### Calculated minimum direct gap and effective hole mass for crystals of space group Pnma

This covers 8 crystals of space group Pnma. The minimum direct gap and effective hole mass in the table were all obtained from GLLB-SC calculations in GPAW 26.7.0. Before these calculations, the structures had been relaxed with r2SCAN, which is another method.

\begin{tabular}{lrr}
\hline
crystal & minimum direct gap (eV) & hole mass (mₑ) \\
\hline
KTaO3 & 4.30 & 2.0 \\
BiSeI & 2.84 & 1.1 \\
Bi2Se3 & 1.94 & 0.6 \\
CuSbSe2 & 1.47 & 1.1 \\
K2ZrO3 & 7.58 & 3.1 \\
CdSnO3 & 2.63 & 2.0 \\
NaTaO3 & 4.65 & 2.3 \\
As2Se3 & 1.32 & 0.4 \\
\hline
\end{tabular}

- There is a general tendency for the minimum direct gap to be larger where the effective hole mass is larger, with some exceptions.
- CuSbSe2 and Bi2Se3 go against it. The effective hole mass of CuSbSe2 is larger than that of Bi2Se3 (1.1 mₑ and 0.6 mₑ), but the minimum direct gap of CuSbSe2 is smaller: 1.47 eV compared with 1.94 eV.
- At the top end for minimum direct gap is K2ZrO3 with 7.58 eV. At the bottom is As2Se3 with 1.32 eV.